# Maximum zone-centre phonon frequency without LO shift and mean nearest-neighbour distance in a set of crystals that contain tellurium

Below are the maximum zone-centre phonon frequency without LO shift and mean nearest-neighbour distance of 15 crystals that contain tellurium. All values were calculated with MACE-MPA-0 in MACE.

| crystal | structure | max. phonon at Γ, no LO shift (cm⁻¹) | mean nearest-neighbour distance (Å) |
|---|---|---|---|
| La4InTe3 | I4/mmm | 124 | 3.250 |
| InTe | rock salt | 67 | 3.148 |
| CdPbTe2 | P3m1 | 122 | 2.960 |
| Cd3Ge3Te5S | Pmmm | 177 | 2.942 |
| AgSnTeSe | R3m | 135 | 2.920 |
| Cd5Te4Se | I-4m2 | 170 | 2.831 |
| Ge2SnTe2Se | Imm2 | 172 | 2.827 |
| Mn2TeSe | P4/mmm | 179 | 2.805 |
| Zn3Te2Se | P-3m1 | 135 | 2.784 |
| MgZn2CdTe4 | P-4m2 | 258 | 2.737 |
| Na6Te5O | P31m | 487 | 2.691 |
| LaAgTeO | P3m1 | 324 | 2.469 |
| YAuTeO | P3m1 | 336 | 2.429 |
| Cu4Te2SeS | P3m1 | 297 | 2.394 |
| SrLaAgTeO6 | F-43m | 667 | 2.172 |

Crystals with a higher maximum zone-centre phonon frequency without LO shift mostly have a smaller mean nearest-neighbour distance. Cd3Ge3Te5S goes against this tendency: its maximum zone-centre phonon frequency without LO shift is higher than that of Zn3Te2Se (177 cm⁻¹ against 135 cm⁻¹), yet its mean nearest-neighbour distance is larger (2.942 Å against 2.784 Å). La4InTe3 has the largest mean nearest-neighbour distance in the table, 3.250 Å, and SrLaAgTeO6 has the smallest, 2.172 Å.